For 9 films that contain ruthenium, the table gives mean nearest-neighbour distance, density of states near the Fermi level, work function and surface energy as calculated with PBE in the unnamed plane-wave code.

| crystal | crystal structure | film | mean nearest-neighbour distance (Å) | DOS within 0.2 eV of the Fermi level (states/eV per atom) | work function (eV) | surface energy (J/m²) |
|---|---|---|---|---|---|---|
| Zr3VRu3Si2(10-10) | P-62m | 11.5 Å | 2.5899 | 0.883 | 3.47 | 2.5 |
| VRuN(100) | I-4m2 | 8.1 Å | 2.0035 | 0.734 | 4.19 | 1.5 |
| PtRu2(001) | Immm | 8.3 Å | 2.6199 | 1.721 | 4.27 | 3.1 |
| LuRuB4(010) | Pbam | 5.7 Å | 1.9226 | 0.382 | 4.40 | 2.9 |
| ZrNiRuSi2(100) | I-4m2 | 7.7 Å | 2.4131 | 0.763 | 4.49 | 2.3 |
| CoNiRuGe6(11-20) | P3m1 | 6.1 Å | 2.4316 | 0.587 | 4.58 | 0.9 |
| Ru2SbP(100) | Pmn2_1 | 7.9 Å | 2.4051 | 0.784 | 4.66 | 1.2 |
| Al2CoRu(110) | Heusler | 10.4 Å | 2.5152 | 0.723 | 4.72 | 2.3 |
| IrRu2(100) | Immm | 5.4 Å | 2.5586 | 1.305 | 4.76 | 2.9 |

Crystals with a larger mean nearest-neighbour distance mostly have a higher density of states near the Fermi level as well. Exceptions exist. For Al2CoRu(110), the mean nearest-neighbour distance is 2.5152 Å and the density of states near the Fermi level 0.723 states/eV per atom, for Ru2SbP(100) they are 2.4051 Å and 0.784 states/eV per atom, so the mean nearest-neighbour distance of Al2CoRu(110) is larger while its density of states near the Fermi level is lower. One more counterexample is given by CoNiRuGe6(11-20) and VRuN(100). The mean nearest-neighbour distance of CoNiRuGe6(11-20), 2.4316 Å, is larger than the 2.0035 Å of VRuN(100), yet the density of states near the Fermi level of CoNiRuGe6(11-20), 0.587 states/eV per atom, is lower than the 0.734 states/eV per atom of VRuN(100).